### Crystals of space group P-3m1 that contain tin compared by density of states near the Fermi level, volume per atom and formation energy

The table below lists the density of states near the Fermi level, volume per atom and formation energy of 13 crystals of space group P-3m1 that contain tin, calculated with LDA in VASP 6.6.1. Mean atomic masses are listed for reference. They follow from the formulas rather than from the calculations.

| crystal | DOS within 0.2 eV of the Fermi level (states/eV per atom) | mean atomic mass (u) | volume per atom (Å³) | formation energy (eV/atom) |
|---|---|---|---|---|
| InAuSn2 | 0.35 | 137.30 | 24.92 | -0.099 |
| AgAuSn2 | 0.35 | 135.56 | 21.89 | -0.134 |
| CuAuSn2 | 0.31 | 124.48 | 19.79 | -0.170 |
| Al2PdSn2 | 0.42 | 79.56 | 20.47 | -0.185 |
| Ge2SnTe2Se | 0.03 | 99.69 | 25.45 | -0.190 |
| Co2NiSn6 | 0.38 | 98.76 | 18.74 | -0.205 |
| CoAuSn2 | 0.54 | 123.33 | 18.52 | -0.228 |
| NiAuSn2 | 0.42 | 123.27 | 18.77 | -0.310 |
| LiAuSn2 | 0.35 | 110.33 | 21.08 | -0.341 |
| CuPtSn2 | 0.35 | 124.01 | 18.78 | -0.355 |
| AuRhSn2 | 0.42 | 134.32 | 19.87 | -0.394 |
| AuPdSn2 | 0.33 | 135.20 | 20.46 | -0.401 |
| ZnCu2SnO4 | 0.56 | 46.90 | 12.64 | -1.079 |

On the whole, the density of states near the Fermi level runs against the volume per atom. Where the volume per atom is larger, the density of states near the Fermi level is usually lower. Not every pair follows it, however. For Al2PdSn2 the volume per atom is 20.47 Å³ and for CuPtSn2 it is 18.78 Å³, so Al2PdSn2 has the larger volume per atom, but its density of states near the Fermi level of 0.42 states/eV per atom is higher than the 0.35 states/eV per atom found for CuPtSn2. No crystal here exceeds Ge2SnTe2Se in volume per atom, and none falls below ZnCu2SnO4, whose value of 12.64 Å³ compares with 25.45 Å³ for Ge2SnTe2Se.

Volumes from LDA tend to be a little smaller than measured ones, which makes the densities slightly too high.